Values of maximum gap near the Fermi level and distance to the site's neighbours for point defects in crystals that contain chlorine

The table below lists the maximum gap near the Fermi level and distance to the site's neighbours of 11 point defects in crystals that contain chlorine, calculated with PBEsol in VASP.

```json
[
  {"crystal": "KCl", "crystal structure": "rock salt", "defect": "Ba-doped, cell of 32 atoms", "max. gap near the Fermi level (eV)": 4.87, "mean distance to neighbours (Å)": 3.05},
  {"crystal": "CsClO3", "crystal structure": "P2_1/m", "defect": "25% Se", "max. gap near the Fermi level (eV)": 4.52, "mean distance to neighbours (Å)": 1.68},
  {"crystal": "Cs3BrCl2", "crystal structure": "P-3m1", "defect": "O-doped, cell of 24 atoms", "max. gap near the Fermi level (eV)": 2.89, "mean distance to neighbours (Å)": 3.26},
  {"crystal": "Ca3PCl3", "crystal structure": "Pm-3m", "defect": "Se-doped, cell of 28 atoms", "max. gap near the Fermi level (eV)": 1.88, "mean distance to neighbours (Å)": 2.89},
  {"crystal": "K2PtCl6", "crystal structure": "Fm-3m", "defect": "Rb-doped, cell of 36 atoms", "max. gap near the Fermi level (eV)": 1.71, "mean distance to neighbours (Å)": 3.47},
  {"crystal": "ZrHfN2Cl2", "crystal structure": "–", "defect": "Se-doped, sheet, cell of 24 atoms", "max. gap near the Fermi level (eV)": 1.65, "mean distance to neighbours (Å)": 2.97},
  {"crystal": "Cs2InAgCl6", "crystal structure": "Fm-3m", "defect": "Ge-doped, cell of 40 atoms", "max. gap near the Fermi level (eV)": 1.10, "mean distance to neighbours (Å)": 2.49},
  {"crystal": "MgAg6Cl8", "crystal structure": "Fm-3m", "defect": "S-doped, cell of 30 atoms", "max. gap near the Fermi level (eV)": 0.96, "mean distance to neighbours (Å)": 2.50},
  {"crystal": "ScTeCl", "crystal structure": "–", "defect": "8.33% Si, sheet", "max. gap near the Fermi level (eV)": 0.60, "mean distance to neighbours (Å)": 2.99},
  {"crystal": "CrClO", "crystal structure": "–", "defect": "12.5% N, sheet", "max. gap near the Fermi level (eV)": 0.55, "mean distance to neighbours (Å)": 1.94},
  {"crystal": "NaCoCl3", "crystal structure": "Cmcm", "defect": "Pb-doped, cell of 30 atoms", "max. gap near the Fermi level (eV)": 0.47, "mean distance to neighbours (Å)": 2.94}
]
```

The largest distance to the site's neighbours belongs to Rb-doped K2PtCl6 (3.47 Å), the smallest to CsClO3 with 25% Se (1.68 Å). The maximum gap near the Fermi level and the distance to the site's neighbours of these crystals show no evident connection.